This page collects the calculated Young's modulus, mean nearest-neighbour distance and bulk modulus of 7 crystals of space group Cm, obtained with MACE-MPA-0 in MACE.

```json
[
  {"crystal": "ZrSn3Se2S6", "Young's modulus (GPa)": 50, "mean nearest-neighbour distance (Å)": 2.6125, "bulk modulus (GPa)": 32.2},
  {"crystal": "Ta3Se3S", "Young's modulus (GPa)": 145, "mean nearest-neighbour distance (Å)": 2.5957, "bulk modulus (GPa)": 107.7},
  {"crystal": "Cd6SeS5", "Young's modulus (GPa)": 40, "mean nearest-neighbour distance (Å)": 2.5824, "bulk modulus (GPa)": 48.8},
  {"crystal": "Ni3Pd2Ir3Si8", "Young's modulus (GPa)": 199, "mean nearest-neighbour distance (Å)": 2.3603, "bulk modulus (GPa)": 171.4},
  {"crystal": "Zr2NbCN2", "Young's modulus (GPa)": 239, "mean nearest-neighbour distance (Å)": 2.1878, "bulk modulus (GPa)": 234.0},
  {"crystal": "FePtB", "Young's modulus (GPa)": 102, "mean nearest-neighbour distance (Å)": 2.0711, "bulk modulus (GPa)": 198.2},
  {"crystal": "YSc3Ga2N6", "Young's modulus (GPa)": 116, "mean nearest-neighbour distance (Å)": 2.0329, "bulk modulus (GPa)": 112.1}
]
```

Young's modulus and bulk modulus mostly rise together: a higher Young's modulus usually means a higher bulk modulus. Compare Ta3Se3S and FePtB: the Young's modulus of Ta3Se3S is higher (145 GPa against 102 GPa), but its bulk modulus is lower (107.7 GPa against 198.2 GPa).